### Table of bulk modulus and mean nearest-neighbour distance for crystals that contain platinum

For 6 crystals that contain platinum, we calculated the bulk modulus and mean nearest-neighbour distance with r2SCAN+rVV10, using VASP. The results are collected in the table below.

```
crystal	structure	bulk modulus (GPa)	mean nearest-neighbour distance (Å)
AlPt	CsCl type	209.97	2.6504
PtSe2	CdI2 type	43.49	2.5176
CdPt3	Cu3Au type	221.05	2.8279
ScPt3	Cu3Au type	227.40	2.8088
Nb3Pt	Pm-3n	222.48	2.6685
Nb6AuPt	Pm-3	211.83	2.6499
```

CdPt3 has the largest mean nearest-neighbour distance in the table, 2.8279 Å, and PtSe2 the smallest, 2.5176 Å. In most cases, the crystal with the higher bulk modulus also has the larger mean nearest-neighbour distance. Compare ScPt3 and CdPt3: ScPt3 has a higher bulk modulus, 227.40 GPa against 221.05 GPa, and still its mean nearest-neighbour distance of 2.8088 Å is smaller than the 2.8279 Å of CdPt3.